# Computed mean nearest-neighbour distance and net spin moment per atom of crystals of four elements

This memo covers 8 crystals of four elements. For each, mean nearest-neighbour distance and net spin moment per atom were calculated with PBEsol+U, using the unnamed plane-wave code.

| crystal | structure | mean nearest-neighbour distance (Å) | net moment per atom (μB) |
|---|---|---|---|
| GdZnHgPt | F-43m | 2.934 | 1.8 |
| Hf2TiNbO8 | C2/m | 2.006 | 0.1 |
| La2AlFeO6 | Fm-3m | 2.049 | 0.5 |
| VPb2BiO6 | P4/mmm | 2.121 | 0.1 |
| GdMgHgPt | F-43m | 2.985 | 1.8 |
| GdAgHgPt | F-43m | 2.962 | 1.8 |
| La2ScFeO6 | P4/mmm | 2.076 | 0.2 |
| ScFeBi2O6 | P4/mmm | 2.068 | 0.3 |

Crystals with a larger mean nearest-neighbour distance mostly have a larger net spin moment per atom as well. VPb2BiO6 and La2AlFeO6 do not fit. With 2.121 Å against 2.049 Å, VPb2BiO6 has the larger mean nearest-neighbour distance. Its net spin moment per atom, 0.1 μB, is nonetheless smaller than that of La2AlFeO6, 0.5 μB. For crystals that contain oxygen (5 of them), the average net spin moment per atom is 0.2 μB. For the others it is 1.8 μB.